## Maximum shift of a host atom, outward shift of the neighbours and defect formation energy of point defects in crystals that contain carbon

Below are 13 point defects in crystals that contain carbon, each with its maximum shift of a host atom, outward shift of the neighbours and defect formation energy as calculated with PET-OMat-S in UPET.

```
crystal	crystal structure	defect	max. shift of a host atom (Å)	mean outward shift of neighbours (Å)	defect formation energy (eV)
WSiC2	P3m1	C-on-Si antisite (site 1 of 2), cell of 32 atoms	0.336	-0.2	3.3
Si5Ge4Sn3C4	P3m1	Sn vacancy (next to 3 C), cell of 47 atoms	2.575	-0.2	1.0
TaSi3C4	P3m1	C vacancy (site 1 of 4), cell of 31 atoms	0.147	-0.1	0.7
Zr5Al2C3	R-3m	Al-on-Zr antisite (site 1 of 3), cell of 30 atoms	0.053	0.0	3.7
TiSiC2	P3m1	C vacancy (site 8 of 8), cell of 47 atoms	0.068	0.0	0.8
Zr2AlC	P6_3/mmc	C vacancy, cell of 31 atoms	0.071	0.1	2.9
WMo2C3	P-6m2	Mo vacancy, cell of 23 atoms	0.081	0.1	6.0
Zr2Hf3C2N3	Cm	Hf vacancy (site 1 of 3), cell of 29 atoms	0.123	0.1	4.8
SnC	zinc blende	Sn vacancy, cell of 31 atoms	0.182	0.2	7.6
Si4SnC5	R3m	Si vacancy (site 2 of 4), cell of 39 atoms	0.217	0.2	6.7
SiC4	R3m	C vacancy (site 1 of 8), cell of 39 atoms	0.213	0.2	4.0
MoSiC2	P6_3mc	Si vacancy, cell of 31 atoms	0.273	0.2	4.1
HfTi2Si3C6	P31m	Si vacancy, cell of 35 atoms	0.484	0.3	6.8
```

Crystals with a higher defect formation energy mostly have a larger outward shift of the neighbours too. Compare the C-on-Si antisite in WSiC2 and the C vacancy in TiSiC2. The defect formation energy of the C-on-Si antisite in WSiC2 is higher, 3.3 eV against 0.8 eV, but its outward shift of the neighbours is smaller: -0.2 Å against 0.0 Å. The defect formation energy ranges from 0.7 eV for the C vacancy in TaSi3C4 up to 7.6 eV for the Sn vacancy in SnC. These are neutral defects. Atoms removed or added are exchanged with the pure elements.